**Distance to the site's neighbours and change in volume per atom, point defects in crystals that contain tantalum**

The table below holds distance to the site's neighbours and change in volume per atom for 10 point defects in crystals that contain tantalum. All values were calculated with PET-OMAD-S using UPET 0.3.1.

| crystal | crystal structure | defect | mean distance to neighbours (Å) | change in volume (%) |
|---|---|---|---|---|
| HfTaV4 | F-43m | Mo-doped, cell of 24 atoms | 2.969 | −0.787 |
| LiScTaS4 | P2/m | 25% Cl | 2.888 | 8.373 |
| TaPbS2 | P6_3/mmc | In-doped, cell of 32 atoms | 2.881 | −0.456 |
| TaCo2Mo | Cmmm | 6.25% Pd | 2.699 | 1.067 |
| ZrTa3C4 | Pm-3m | Si-doped, cell of 32 atoms | 2.413 | 3.120 |
| TaNbC | Cm | 11.1% P | 2.343 | 3.254 |
| TaWMoN3 | P3m1 | P-doped, cell of 24 atoms | 2.342 | 4.128 |
| ZrTa2C3 | P-3m1 | 8.33% B | 2.251 | 0.685 |
| Hf3Ta3BC5 | Cm | 16.7% Ti | 2.233 | −0.490 |
| TaNbC2 | P3m1 | Ti-doped, cell of 48 atoms | 2.196 | −0.381 |

Checked change in volume per atom against distance to the site's neighbours: no clear connection in these data. Range of change in volume per atom: from −0.787 % for Mo-doped HfTaV4 to 8.373 % for LiScTaS4 with 25% Cl.